# Data set: mean nearest-neighbour distance, density of states near the Fermi level and formation energy of crystals that contain selenium

This data set lists the mean nearest-neighbour distance, density of states near the Fermi level and formation energy of 11 crystals that contain selenium, all calculated with LDA in SIESTA.

| crystal | structure | mean nearest-neighbour distance (Å) | DOS within 0.2 eV of the Fermi level (states/eV per atom) | formation energy (eV/atom) |
|---|---|---|---|---|
| CdSnTeSe | R3m | 2.9074 | 0.2 | -0.361 |
| ZrSnSe4 | Cmmm | 2.6379 | 0.2 | -0.676 |
| ZrTeSe | P3m1 | 2.7362 | 0.2 | -1.164 |
| ZrHgSeO2 | P4/mmm | 2.3179 | 0.3 | -1.921 |
| Sn2SeS3 | P3m1 | 2.6811 | 0.4 | -0.245 |
| MnGaSe2I | P2/m | 2.5414 | 0.4 | -0.195 |
| MoPbSe2S2 | Cm | 2.5053 | 0.4 | -0.396 |
| Hg4Te2SeS | P4/mmm | 2.8845 | 0.5 | -0.123 |
| TaWSe4 | P2/m | 2.5590 | 0.5 | -0.532 |
| GaAuTeSe | P-3m1 | 2.5271 | 0.6 | -0.044 |
| FeSe | NiAs type | 2.4534 | 1.1 | -0.068 |

The formation energy ranges from -1.921 eV/atom for ZrHgSeO2 up to -0.044 eV/atom for GaAuTeSe. Across the table, crystals with a higher density of states near the Fermi level tend to have a higher formation energy as well, although the trend is not strict. Set against Sn2SeS3, TaWSe4 breaks the pattern: with 0.5 states/eV per atom its density of states near the Fermi level is higher than the 0.4 states/eV per atom of Sn2SeS3, but with -0.532 eV/atom its formation energy is lower than the -0.245 eV/atom of Sn2SeS3.